### The band gap, mean nearest-neighbour distance, formation energy and density of crystals that contain zinc

In this section we look at 6 crystals that contain zinc, whose band gap, mean nearest-neighbour distance, formation energy and density were calculated with RPBE in VASP 6.6.1 and are given in the table below.

\begin{tabular}{lrrrrr}
\hline
crystal & structure & band gap (eV) & mean nearest-neighbour distance (Å) & formation energy (eV/atom) & density (g/cm³) \\
\hline
Zn3Sb2P4 & P-43m & 0.000 & 2.606 & 0.16 & 4.17 \\
Zn2CdSb2P4 & P-42m & 0.000 & 2.628 & 0.16 & 4.36 \\
Ti2ZnN2 & P4mm & 0.000 & 2.015 & -0.71 & 4.00 \\
Zn2CdO3 & P3m1 & 0.160 & 2.048 & -1.14 & 5.62 \\
Zn2TeSe & P3m1 & 0.493 & 2.572 & -0.56 & 5.06 \\
ZnSiN2 & R3m & 0.507 & 1.800 & -0.32 & 4.57 \\
\hline
\end{tabular}

On the whole, crystals with a higher density also tend to have a larger band gap, although the trend is not without exceptions. The tendency does not hold for Zn2CdO3 and ZnSiN2. With a higher density (5.62 g/cm³ against 4.57 g/cm³), Zn2CdO3 still has a smaller band gap (0.160 eV against 0.507 eV). The band gaps obtained with RPBE generally fall below the measured ones.